## Calculated band gap and volume per atom for crystals that contain selenium

For 10 crystals that contain selenium, the band gap and volume per atom were calculated at the r2SCAN level using GPAW. The results are collected in the following table. Calculations of this kind do not show whether all of these crystals can be made. Some of them exist only on paper.

\begin{tabular}{lrr}
\hline
crystal & band gap (eV) & volume per atom (Å³) \\
\hline
Pb4Te3Se (Pm-3m) & 0.32 & 33.449 \\
K5LiSe3 (P-62m) & 1.84 & 35.176 \\
SiSe2 (P3\_121) & 2.00 & 25.647 \\
CdHgTeSe (Pmm2) & 0.16 & 32.191 \\
GaInTeSe (Fmmm) & 0.00 & 28.581 \\
SrGeTeSe6 (P312) & 0.00 & 29.039 \\
Hg2SeS (P6\_3mc) & 0.00 & 28.049 \\
Ag2Se (P2\_1/c) & 0.00 & 21.293 \\
GeSe2O6 (P2\_1/c) & 4.65 & 14.085 \\
MgHg2Te2Se (P3m1) & 0.00 & 32.822 \\
\hline
\end{tabular}

Within this set, the volume per atom does not follow the band gap in any clear way. Averaged over the 5 crystals that contain tellurium, the volume per atom is 31.216 Å³, compared with 24.850 Å³ for the remaining crystals.